The gap between filled and empty levels and defect formation energy shown here for 9 point defects in crystals that contain oxygen were not measured but calculated, with r2SCAN as implemented in GPAW 26.7.0.

```
crystal     crystal structure                                                     defect  gap between filled and empty levels (eV)  defect formation energy (eV)
Al2O3                    R-3c                                O vacancy, cell of 39 atoms                                       4.8                         1.922
AlInO3                    R3c                        Al-on-In antisite, cell of 40 atoms                                       3.3                        -3.032
Ba2ZnGe2O7            P-42_1m                          Ge interstitial, cell of 25 atoms                                       2.5                         3.482
Si2GeSnO8                Cmm2  O vacancy (next to 1 Ge, 1 Si and 1 Sn), cell of 23 atoms                                       2.4                         4.876
MgZn3O4                  P3m1          Mg-on-Zn antisite (site 1 of 6), cell of 48 atoms                                       1.7                        -2.455
Ta2O5                    C2/c                  O vacancy (site 1 of 3), cell of 27 atoms                                       1.4                         2.468
Mg2Sn3O8               P6_3mc                 Mg vacancy (4-fold site), cell of 25 atoms                                       0.7                         9.043
ZnCd5O6                 P-3m1                  O vacancy (site 3 of 3), cell of 35 atoms                                       0.0                         3.535
ZrSiO4                 I4_1/a                               Zr vacancy, cell of 23 atoms                                       0.0                        18.104
```

Among these crystals, the Al-on-In antisite in AlInO3 had the lowest defect formation energy (-3.032 eV) and the Zr vacancy in ZrSiO4 the highest (18.104 eV). In most cases, a larger gap between filled and empty levels was accompanied by a lower defect formation energy. An exception to this tendency was the Ge interstitial in Ba2ZnGe2O7: its gap between filled and empty levels was larger than that of the Mg-on-Zn antisite in MgZn3O4 (2.5 eV against 1.7 eV), yet its defect formation energy was higher (3.482 eV against -2.455 eV).